# Maximum gap near the Fermi level and defect formation energy for a set of gallium vacancies

The data cover 14 gallium vacancies. For each one the table gives the maximum gap near the Fermi level and defect formation energy. We calculated them with PBEsol, using Quantum ESPRESSO 7.5.

| crystal | crystal structure | defect | max. gap near the Fermi level (eV) | defect formation energy (eV) |
|---|---|---|---|---|
| Ga2CdO4 | spinel | Ga vacancy, cell of 27 atoms | 1.365 | 9.1 |
| Ga2AsP | P3m1 | Ga vacancy (site 5 of 6), cell of 35 atoms | 0.731 | 4.2 |
| Al2Ga2InN5 | Cm | Ga vacancy (site 2 of 2), cell of 29 atoms | 1.131 | 7.4 |
| Al2GaP3 | C222 | Ga vacancy, cell of 23 atoms | 1.168 | 4.5 |
| AlGaO3 | R-3 | Ga vacancy, cell of 39 atoms | 3.893 | 9.3 |
| GaInAsP | I2_12_12_1 | Ga vacancy, cell of 31 atoms | 0.306 | 3.5 |
| AlGa2N3 | Imm2 | Ga vacancy, cell of 29 atoms | 1.815 | 7.6 |
| AlGa4InP6 | P3m1 | Ga vacancy (site 2 of 4), cell of 35 atoms | 0.827 | 4.3 |
| AlGa4AsP4 | Cm | Ga vacancy (site 3 of 4), cell of 29 atoms | 1.315 | 4.4 |
| Ga3AsP2 | I-4m2 | Ga vacancy (next to 2 As and 2 P), cell of 29 atoms | 1.053 | 3.6 |
| Ga2CuAgSe4 | I-4 | Ga vacancy (site 2 of 2), cell of 31 atoms | 0.288 | 2.7 |
| YGaN2 | P-4m2 | Ga vacancy, cell of 31 atoms | 0.997 | 5.9 |
| GaInO3 | P6_3/mmc | Ga vacancy, cell of 29 atoms | 1.438 | 9.7 |
| AlGa3O6 | Cm | Ga vacancy (site 3 of 3), cell of 29 atoms | 2.532 | 9.5 |

In most cases, the maximum gap near the Fermi level is larger where the defect formation energy is higher. This is a tendency, not a rule. Compare the Ga vacancy in Al2Ga2InN5 and the Ga vacancy in AlGa4AsP4. The Ga vacancy in Al2Ga2InN5 has the higher defect formation energy, 7.4 eV against 4.4 eV. But its maximum gap near the Fermi level is smaller, 1.131 eV against 1.315 eV. The largest maximum gap near the Fermi level belongs to the Ga vacancy in AlGaO3 (3.893 eV). The smallest maximum gap near the Fermi level belongs to the Ga vacancy in Ga2CuAgSe4 (0.288 eV).

Defect energies refer to neutral defects. Any atom added or removed comes from or goes to its pure element.